What follows is a table of 8 crystals of space group I-42m with their effective hole mass and minimum direct gap, each value calculated with PBEsol in SIESTA.

| crystal | hole mass (mₑ) | minimum direct gap (eV) |
|---|---|---|
| SrZr2PbO6 | 1.67 | 3.37 |
| KHf2BiO6 | 1.49 | 2.24 |
| KScHf2O6 | 1.19 | 3.22 |
| YScAl2O6 | 1.05 | 3.00 |
| NaMg2AlSe4 | 0.51 | 2.43 |
| Al3InP4 | 0.31 | 1.59 |
| Ga3InP4 | 0.21 | 1.44 |
| Ga2CdSiAs4 | 0.06 | 0.32 |

The effective hole mass and the minimum direct gap broadly go together here, so that a larger effective hole mass usually comes with a larger minimum direct gap. An example that does not follow the pattern is KHf2BiO6, whose effective hole mass of 1.49 mₑ exceeds the 1.05 mₑ of YScAl2O6, while the minimum direct gap of KHf2BiO6 (2.24 eV) is smaller than that of YScAl2O6 (3.00 eV). Averaged over the 4 crystals that contain oxygen, the minimum direct gap is 2.96 eV, compared with 1.45 eV for the rest.

These calculations do not settle whether each of these crystals can be made, and some of them exist only on paper.